## Crystals of three elements, calculated elastic constant C12, Young's modulus, elastic constant C13 and elastic constant C33

The table lists the elastic constant C12, Young's modulus, elastic constant C13 and elastic constant C33 of 13 crystals of three elements, calculated with MACE-MPA-0 in MACE 0.3.16.

```
crystal    structure  C12 (GPa)  Young's modulus (GPa)  C13 (GPa)  C33 (GPa)
NiPdGe         P-62m        179                   80.0        135        133
BeNiCu2       P4/mmm        156                  176.3        126        204
Fe3Co2Pd7      P-4m2        146                  207.1        141        244
MnFe2Pd9      P4/mmm        131                  186.2        131        215
Ag3Pd3Sb2      I-4m2         97                   58.3         84        125
LaSnB12       P4/mmm         90                  200.9         93        384
ZnRuAs2          R3m         53                   20.7         66        119
Y3Zn2Pd       P4/mmm         49                   82.0         46         88
In6As5N         P3m1         49                   51.5         37        105
KCrS2           R-3m         42                   91.5         33        108
KNi2Hg9       P6/mmm         33                   20.9         18         33
In2CdSe4         I-4         20                   34.3         22         40
LiSbTe2         R-3m         17                   42.6         16         42
```

Of all entries, Fe3Co2Pd7 has the highest Young's modulus and ZnRuAs2 the lowest: 207.1 GPa and 20.7 GPa. The elastic constant C33 tends to be higher where the Young's modulus is higher. Counterexample: Y3Zn2Pd and ZnRuAs2. Young's modulus: 82.0 GPa and 20.7 GPa. Elastic constant C33: 88 GPa and 119 GPa. So Y3Zn2Pd has the higher Young's modulus and yet the lower elastic constant C33.